## Calculated change in volume per atom and distance to the site's neighbours of point defects in crystals that contain sulfur

With MACE, the change in volume per atom and distance to the site's neighbours were computed at the MACE-MPA-0 level for 13 point defects in crystals that contain sulfur, which are collected in the following table.

```
crystal     crystal structure                                                                defect  change in volume (%)  mean distance to neighbours (Å)
ZnS               zinc blende                                                               12.5% N                -5.538                           2.0011
MgCdS2                   P3m1                                            Mn-doped, cell of 36 atoms                -1.031                           2.4207
In2S3                    R-3c                                            Mg-doped, cell of 30 atoms                -0.922                           2.6072
Ga2TeS2                I4_1md                                            Ge-doped, cell of 30 atoms                -0.810                           2.3954
Pb2SeS                     Pm                                                              12.5% As                -0.612                           2.9950
Zn2SeS                   P3m1    Fe-doped, +3% biaxial strain in the (0001) plane, cell of 36 atoms                -0.306                           2.4344
CdS                       R3m  Au-doped, −0.75% biaxial strain in the (111) plane, cell of 32 atoms                -0.188                           2.5097
NbS                   WC type                                                              12.5% Ta                 0.072                           2.5096
Sn4Se3S5                  R3m                                                                25% Sb                 0.462                           2.6796
PbS                 rock salt                                            Sb-doped, cell of 32 atoms                 0.526                           2.9346
BaAg2S2                  C2/m                     12.5% As, −3% biaxial strain in the (10-10) plane                 0.643                           2.6095
EuS                 rock salt                                                              6.25% Sb                 3.114                           3.0675
NaLi4Ag3S4              P-43m                                                              12.5% Pb                 7.121                           2.8380
```

For most crystals in the table, a larger distance to the site's neighbours is accompanied by a larger change in volume per atom. An exception to this tendency is Pb2SeS with 12.5% As: its distance to the site's neighbours is larger than that of BaAg2S2 with 12.5% As (2.9950 Å against 2.6095 Å), yet its change in volume per atom is smaller (-0.612 % against 0.643 %). Among the listed crystals, the change in volume per atom of NaLi4Ag3S4 with 12.5% Pb is largest and that of ZnS with 12.5% N is smallest, with 7.121 % and -5.538 % respectively.